## Crystals of space group P-42m, with calculated density and lattice parameter a

The following 14 crystals of space group P-42m were calculated with PET-MAD-S 1.6 in UPET, and the table reports their density and lattice parameter a.

\begin{tabular}{lrr}
\hline
crystal & density (g/cm³) & a (Å) \\
\hline
Al5Ga2AsN8 & 4.3 & 4.46 \\
Ga4Sb2AsP & 5.2 & 5.83 \\
Al4Sb2AsP & 3.7 & 5.86 \\
B4Sb2AsP & 5.4 & 4.93 \\
In4Sb2AsP & 5.5 & 6.24 \\
NaLuRhSb & 8.6 & 6.17 \\
Cu2AuAsS4 & 5.6 & 5.46 \\
Ta2SiGe4Pb & 7.1 & 5.87 \\
Si2Ge5Sn & 4.7 & 5.73 \\
Mg3Cd3Sb4 & 5.0 & 6.70 \\
ZnCdCu4Sn2S8 & 4.7 & 5.49 \\
Li6WSiTe8 & 3.7 & 6.66 \\
Si14GePb & 3.3 & 5.54 \\
ZrHf3O8 & 9.4 & 5.07 \\
\hline
\end{tabular}

Comparing the lattice parameter a with the density across the table reveals no consistent pattern. In the sequence B4Sb2AsP 4.93 Å, Al4Sb2AsP 5.86 Å, Ga4Sb2AsP 5.83 Å, In4Sb2AsP 6.24 Å, where a single element descends its group, the lattice parameter a is not monotonic.